Calculated ionisation energy, minimum direct gap and electron affinity for 9 sheets that contain magnesium are given in the table. The calculations used HSE06 as implemented in VASP. Before these calculations, the structures were relaxed with a different method, PBE+D3(BJ).

| crystal | form | ionisation energy (eV) | minimum direct gap (eV) | electron affinity (eV) |
|---|---|---|---|---|
| MgGeBr6 | single layer | 7.937 | 2.668 | 5.3 |
| MgSbSe3 | 3 layers | 6.417 | 1.855 | 4.7 |
| MgCdCl4 | 2 layers | 8.848 | 5.569 | 3.3 |
| MgCdBr2Cl2 | single layer | 8.120 | 4.988 | 3.2 |
| MgZnCl4 | single layer | 8.904 | 6.225 | 2.8 |
| MgI2 | parallel, I over a deeper I | 7.007 | 4.962 | 2.5 |
| MgBr2 | single layer | 8.179 | 6.061 | 2.1 |
| Mg2BrCl3 | 2 layers | 8.741 | 6.762 | 2.0 |
| MgZnH4O4 | 3 layers | 5.144 | 4.082 | 1.1 |

Of the crystals listed, MgZnCl4 has the highest ionisation energy, at 8.904 eV, while MgZnH4O4 has the lowest, at 5.144 eV. The minimum direct gap and the ionisation energy broadly rise together. Crystals with a larger minimum direct gap mostly also have a higher ionisation energy.

An exception is MgI2: its minimum direct gap (4.962 eV) is larger than that of MgGeBr6 (2.668 eV), yet its ionisation energy (7.007 eV) is lower than that of MgGeBr6 (7.937 eV). Averaged over the 4 crystals that contain chlorine, the ionisation energy is 8.653 eV. For the rest of the table the mean is 6.937 eV.